Below you will find 10 cadmium-doped crystals. Their maximum atomic spin moment, maximum gap near the Fermi level and substitution energy were computed with PBEsol in VASP.

```
crystal	crystal structure	defect	max. spin moment of an atom (μB)	max. gap near the Fermi level (eV)	substitution energy (eV)
Al2AsPO8	I-4	Cd-doped, cell of 24 atoms	0.15	3.997	7.46
LiCl	R-3m	Cd-doped, +1% biaxial strain in the (111) plane, cell of 32 atoms	0.35	3.815	4.02
La2O3	P-3m1	Cd-doped, cell of 45 atoms	0.12	3.536	7.91
TlPF6	R-3m	Cd-doped, −1% biaxial strain in the (0001) plane, cell of 32 atoms	0.45	2.637	2.18
K3BiO3	P2_13	Cd-doped, cell of 28 atoms	0.21	2.533	3.10
ScAlGa2N4	P-42m	Cd-doped, cell of 32 atoms	0.10	2.159	5.22
Ba2CuClO2	R-3m	Cd-doped, cell of 24 atoms	0.15	1.289	1.53
YGa3N4	P-43m	Cd-doped, cell of 32 atoms	0.12	1.184	4.69
AlGaInN3	Imm2	Cd-doped, cell of 30 atoms	0.14	1.004	2.12
NiO	R-3m	Cd-doped, cell of 28 atoms	1.29	0.553	0.12
```

The highest substitution energy in the table belongs to Cd-doped La2O3 (7.91 eV). The lowest substitution energy belongs to Cd-doped NiO (0.12 eV). If you compare pairs of crystals, the one with the higher substitution energy mostly also has the larger maximum gap near the Fermi level. An example that breaks the pattern: Cd-doped YGa3N4 (substitution energy 4.69 eV, maximum gap near the Fermi level 1.184 eV) and Cd-doped TlPF6 (substitution energy 2.18 eV, maximum gap near the Fermi level 2.637 eV). Although the substitution energy of Cd-doped YGa3N4 is higher, its maximum gap near the Fermi level is smaller.

The defect energies are for neutral defects, with atoms exchanged with the pure elements.